Table entries give the surface energy and mean nearest-neighbour distance for 10 films that contain iron. These values come from PET-OMat-S calculations carried out in UPET.

```
crystal        crystal structure    film  surface energy (J/m²)  mean nearest-neighbour distance (Å)
Fe2PdPt(110)                Pmmm   8.7 Å                  1.703                               2.5958
FeTe2(110)                  Pnnm  11.9 Å                  0.714                               2.5358
SrFe2As2(101)             I4/mmm  11.1 Å                  0.907                               2.5010
Fe3Co2(001)               I4/mmm  21.1 Å                  2.688                               2.4474
FeCoNi(010)                 Imm2   7.0 Å                  2.495                               2.4328
Fe3Co(010)                  Immm   5.9 Å                  2.449                               2.4249
ZnFeCo2(110)              P4/mmm   4.0 Å                  1.854                               2.4139
MnFe2Co(110)              P4/mmm   7.8 Å                  2.410                               2.4074
FeCoB(110)                  Fmmm   7.1 Å                  2.630                               2.0237
Fe4B3(001)                  C2/c  11.2 Å                  3.360                               1.9409
```

The surface energy ranges from 0.714 J/m² for FeTe2(110) to 3.360 J/m² for Fe4B3(001). A larger mean nearest-neighbour distance usually goes together with a lower surface energy in this table.

The tendency does not hold for Fe3Co2(001) and MnFe2Co(110). Of the two, Fe3Co2(001) has the larger mean nearest-neighbour distance, at 2.4474 Å compared with 2.4074 Å. Its surface energy, however, is higher: 2.688 J/m² compared with 2.410 J/m². A mean surface energy of 2.421 J/m² is found for the 6 crystals that contain cobalt. The rest of the table gives a mean of 1.671 J/m².